Crystals of space group I-4m2 that contain nitrogen: bulk modulus and band gap

Calculated with PBE in VASP, the bulk modulus and band gap of 9 crystals of space group I-4m2 that contain nitrogen are summarized in the following table.

```
crystal,bulk modulus (GPa),band gap (eV)
GaIn2As2N,68.68,0.000
AlIn2As2N,70.85,0.000
Ga3As2N,79.64,0.000
AlGa2As2N,81.31,0.000
AlIn2N3,142.87,0.412
Sc2AlN3,153.38,2.091
AlGa2N3,178.64,2.250
B3PN2,263.31,1.326
AlB2N3,291.49,3.206
```

Separating the 4 crystals that contain arsenic from the rest gives mean band gaps of 0.000 eV and 1.857 eV, respectively. Crystals with a larger band gap tend to have a higher bulk modulus as well. Exceptions do occur. Sc2AlN3 has a larger band gap than B3PN2 (2.091 eV against 1.326 eV), yet its bulk modulus is lower (153.38 GPa against 263.31 GPa).